### Crystals of space group P4/mmm: volume per atom and density

Table 1 lists the volume per atom and density of 10 crystals of space group P4/mmm, calculated at the PBE level with SIESTA 5.4.2. From the formula alone, the mean atomic mass is fixed, so it is not a computed result.

| crystal | volume per atom (Å³) | mean atomic mass (u) | density (g/cm³) |
|---|---|---|---|
| K2AlAuI6 | 39.645 | 106 | 4.455 |
| Ca2HfNbO6 | 13.473 | 45 | 5.516 |
| BaCaW2S6 | 21.733 | 74 | 5.634 |
| CaW2PbS6 | 21.530 | 81 | 6.226 |
| BaSrPb2O6 | 16.480 | 74 | 7.410 |
| Cd7Sn | 22.718 | 113 | 8.274 |
| Ti2CuPt | 15.171 | 89 | 9.697 |
| Co9Ni2Pt | 11.381 | 70 | 10.249 |
| TiTaN2 | 10.278 | 64 | 10.373 |
| Ga2CuPt | 14.973 | 100 | 11.037 |

- At 39.645 Å³, the volume per atom of K2AlAuI6 is the largest in the table. That of TiTaN2, 10.278 Å³, is the smallest.
- Crystals with a higher mean atomic mass tend to have a larger volume per atom as well.
- For Ga2CuPt and BaCaW2S6, the trend does not hold: the mean atomic mass is 100 u for Ga2CuPt and 74 u for BaCaW2S6, whereas the volume per atom is 14.973 Å³ and 21.733 Å³, respectively, so the volume per atom of Ga2CuPt is smaller.